This table covers 12 point defects in crystals that contain arsenic. For each crystal it gives change in volume per atom and distance to the site's neighbours. The values come from PBE calculations run in VASP 6.6.1.

| crystal | crystal structure | defect | change in volume (%) | mean distance to neighbours (Å) |
|---|---|---|---|---|
| Al2In3As4P | R3m | Sn-doped, cell of 30 atoms | 1.86 | 2.665 |
| In2AsP | P3m1 | 25% Ge | 1.56 | 2.637 |
| Al3Ga3SbAs5 | P3m1 | Sn-doped, cell of 48 atoms | 1.48 | 2.679 |
| Al5GaAs6 | Pmm2 | 10% Mg | 1.28 | 2.590 |
| Al3In3As5P | P3m1 | Ge-doped, cell of 36 atoms | 1.00 | 2.580 |
| GaInSbAs | Pmm2 | 12.5% Ge | 0.77 | 2.642 |
| Al2GaInSb2As2 | Pm | Sn-doped, +1.2% biaxial strain in the (001) plane, cell of 32 atoms | 0.46 | 2.805 |
| GaInAsP | P3m1 | 25% Si | 0.40 | 2.520 |
| GaIn2AsP2 | P3m1 | Ge-doped, cell of 24 atoms | 0.17 | 2.543 |
| Al2GaAs3 | I-4m2 | 6.67% S | 0.02 | 2.496 |
| GaInAs2 | R3m | Si-doped, +0.8% biaxial strain in the (0001) plane, cell of 28 atoms | -0.05 | 2.472 |
| Ga2In2SbAs3 | Pm | Zn-doped, cell of 32 atoms | -1.85 | 2.546 |

The largest distance to the site's neighbours in the table is that of Sn-doped Al2GaInSb2As2, 2.805 Å. The smallest is that of Si-doped GaInAs2, 2.472 Å. Crystals with a larger distance to the site's neighbours mostly have a larger change in volume per atom as well. The tendency does not hold for every pair. For Sn-doped Al2GaInSb2As2, the distance to the site's neighbours is larger than for In2AsP with 25% Ge (2.805 Å and 2.637 Å), but the change in volume per atom is smaller (0.46 % and 1.56 %). The comparison of GaInSbAs with 12.5% Ge with Al5GaAs6 with 10% Mg gives another exception. GaInSbAs with 12.5% Ge reaches the larger distance to the site's neighbours of the two, with 2.642 Å for GaInSbAs with 12.5% Ge and 2.590 Å for Al5GaAs6 with 10% Mg. For change in volume per atom, the value of GaInSbAs with 12.5% Ge is smaller, with 0.77 % for GaInSbAs with 12.5% Ge and 1.28 % for Al5GaAs6 with 10% Mg. Averaged over the 4 crystals that contain antimony, the distance to the site's neighbours is 2.668 Å. Averaged over the others, it is 2.563 Å. The distance to the site's neighbours is almost equal for Ge-doped GaIn2AsP2 (2.543 Å) and Zn-doped Ga2In2SbAs3 (2.546 Å). The change in volume per atom, however, is 0.17 % for the first and -1.85 % for the second.